Calculations with PBE in GPAW give the ionisation energy and band gap of 8 single layers. The table collects the results. The geometries were not relaxed with the same method. They had been relaxed with rVV10 in advance.

| crystal | ionisation energy (eV) | band gap (eV) |
|---|---|---|
| MnCl3 | 6.667 | 0.57 |
| AlN | 5.324 | 2.91 |
| MoSe2 | 5.307 | 1.36 |
| WSe2 | 5.094 | 1.50 |
| GeS | 5.018 | 1.74 |
| CrSiTe3 | 5.013 | 0.58 |
| MoTe2 | 4.786 | 0.99 |
| WTe2 | 4.683 | 1.02 |

The ionisation energy spans a range from 4.683 eV for WTe2 to 6.667 eV for MnCl3. No clear connection between the band gap and the ionisation energy can be seen here. Compare MnCl3 and CrSiTe3. Their band gap is nearly the same, 0.57 eV and 0.58 eV. Their ionisation energy, however, differs clearly: 6.667 eV and 5.013 eV. Of the crystals listed, 3 contain tellurium. Their mean ionisation energy is 4.827 eV. The mean for the remainder is 5.482 eV.